**Crystals of space group R3m that contain sulfur: volume per atom and Poisson's ratio**

The table below lists volume per atom and Poisson's ratio for 10 crystals of space group R3m that contain sulfur. All values were calculated with PET-OMat-S in UPET.

| crystal | volume per atom (Å³) | Poisson's ratio |
|---|---|---|
| GeS | 21.120 | 0.247 |
| Zn2Hg6Te6SeS | 32.862 | 0.332 |
| MnZnSeS | 18.393 | 0.345 |
| Mg3Cd2TeS4 | 26.119 | 0.340 |
| Pb7Se3S4 | 28.305 | 0.279 |
| NbGaCS | 14.139 | 0.249 |
| Mg4Cu4Se3S5 | 21.539 | 0.432 |
| Mg2TeS | 28.392 | 0.355 |
| GePbTeS | 28.177 | 0.271 |
| AlCdSbS | 28.127 | 0.298 |

Sorting by Poisson's ratio doesn't bring the volume per atom into any clear order.